## Maximum atomic spin moment and mean nearest-neighbour distance across a set of crystals of space group F-43m

We calculated the maximum atomic spin moment and mean nearest-neighbour distance of 6 crystals of space group F-43m with LAK, running the calculations in VASP. The table gathers the results.

| crystal | max. spin moment of an atom (μB) | mean nearest-neighbour distance (Å) |
|---|---|---|
| Fe2PtSn | 3.226 | 2.7294 |
| Fe2IrSn | 3.208 | 2.7028 |
| Fe2RuSn | 3.133 | 2.6999 |
| Fe2NiSn | 3.128 | 2.6427 |
| NdTaZnPbO6 | 2.950 | 2.1602 |
| RbKCrF6 | 2.075 | 2.0816 |

The largest mean nearest-neighbour distance belongs to Fe2PtSn (2.7294 Å), the smallest to RbKCrF6 (2.0816 Å). Ranking the table by mean nearest-neighbour distance gives the same sequence as ranking it by maximum atomic spin moment, with no crystal out of place.